**Calculated mean nearest-neighbour distance, formation energy and density for crystals of space group P-43m**

This table gives calculated mean nearest-neighbour distance, formation energy and density of 17 crystals of space group P-43m. The calculations were done with SevenNet-0 in SevenNet. Unlike the other values, the mean atomic mass comes directly from the formula.

| crystal | mean nearest-neighbour distance (Å) | formation energy (eV/atom) | density (g/cm³) | mean atomic mass (u) |
|---|---|---|---|---|
| Ge3C5 | 1.756 | 0.610 | 5.6 | 34.74 |
| Si4GeC3 | 1.988 | 0.088 | 3.6 | 27.63 |
| Ga3BP4 | 2.161 | -0.314 | 3.9 | 42.98 |
| ZrNF | 2.218 | -2.362 | 5.5 | 41.41 |
| GeSn4C3 | 2.271 | 0.786 | 6.4 | 72.94 |
| Al4AsP3 | 2.396 | -0.611 | 2.7 | 34.47 |
| Ga4AsP3 | 2.399 | -0.411 | 4.3 | 55.84 |
| TiSi3Ge4 | 2.453 | 0.155 | 3.8 | 52.83 |
| Hf4Ni4Si3Pb | 2.521 | -0.606 | 10.0 | 103.35 |
| CdNiAu3Se4 | 2.565 | -0.046 | 7.7 | 119.77 |
| ZnCd3Se4 | 2.577 | -0.647 | 5.3 | 89.81 |
| In4AsP3 | 2.590 | -0.217 | 4.8 | 78.39 |
| Ti4Co3Ni5Sn4 | 2.641 | -0.427 | 8.3 | 71.04 |
| InAu4Pd7 | 2.685 | 0.191 | 11.3 | 137.30 |
| Li2Zn3Te4 | 2.711 | -0.661 | 4.8 | 80.05 |
| In4BiAs3 | 2.735 | -0.143 | 5.8 | 111.63 |
| MnAgPtPb | 2.831 | 0.070 | 12.3 | 141.27 |

A higher mean atomic mass tends to come with a higher density. Ga4AsP3 and Ge3C5 go against this. Ga4AsP3 has the higher mean atomic mass (55.84 u against 34.74 u), yet its density, 4.3 g/cm³, is lower than that of Ge3C5, 5.6 g/cm³. Density is mean atomic mass over volume per atom. For Ga4AsP3, the volume per atom is 21.468 Å³, against 10.236 Å³ for Ge3C5. This is why Ga4AsP3 is the less dense of the two, even though its atoms are heavier. The values Al4AsP3 2.7 g/cm³, Ga4AsP3 4.3 g/cm³, In4AsP3 4.8 g/cm³ show the density rising at each step down the group. At 12.3 g/cm³, the density of MnAgPtPb is the highest in the table. At 2.7 g/cm³, that of Al4AsP3 is the lowest.